## Mean nearest-neighbour distance and Fermi velocity of selected crystals that contain cadmium

The table lists the mean nearest-neighbour distance and Fermi velocity of 17 crystals that contain cadmium, calculated with PBE in SIESTA.

| crystal | structure | mean nearest-neighbour distance (Å) | mean Fermi velocity (×10⁵ m/s) |
|---|---|---|---|
| ZnCd | Fd-3m | 2.8624 | 16.0 |
| CdAg | Fd-3m | 2.9116 | 14.9 |
| Cd3Pd | Cu3Au type | 2.9945 | 12.2 |
| TlCdAg2 | Pmm2 | 3.0094 | 10.1 |
| LiCd2Ge | F-43m | 2.9490 | 9.2 |
| Li2CdGe | Heusler | 2.7807 | 8.8 |
| CdAs | NiAs type | 2.8786 | 6.4 |
| CdAs | wurtzite | 2.6317 | 6.2 |
| LaCdCuPt | F-43m | 3.0214 | 5.9 |
| ZrCdCu2 | Heusler | 2.7679 | 5.4 |
| SrCdSi | P-6m2 | 2.9033 | 4.1 |
| CdCuS2 | R3m | 2.3744 | 3.6 |
| CdHgO2 | P4/mmm | 2.4192 | 3.4 |
| CdNiS2 | R3m | 2.3243 | 3.0 |
| CdCoB2 | Amm2 | 2.0359 | 2.9 |
| Ti2Cd | I4/mmm | 2.8338 | 2.7 |
| CdCoO2 | P4/mmm | 2.2630 | 0.9 |

- Crystals with a larger mean nearest-neighbour distance mostly have a higher Fermi velocity as well.
- LaCdCuPt and ZnCd go against this: LaCdCuPt has the larger mean nearest-neighbour distance (3.0214 Å against 2.8624 Å), yet its Fermi velocity is lower (5.9 ×10⁵ m/s against 16.0 ×10⁵ m/s).
- Of all the entries, ZnCd has the highest Fermi velocity, at 16.0 ×10⁵ m/s. The lowest is that of CdCoO2, at 0.9 ×10⁵ m/s.
- ZnCd and CdAs (NiAs type) have nearly the same mean nearest-neighbour distance (2.8624 Å and 2.8786 Å) but clearly different Fermi velocities (16.0 ×10⁵ m/s and 6.4 ×10⁵ m/s).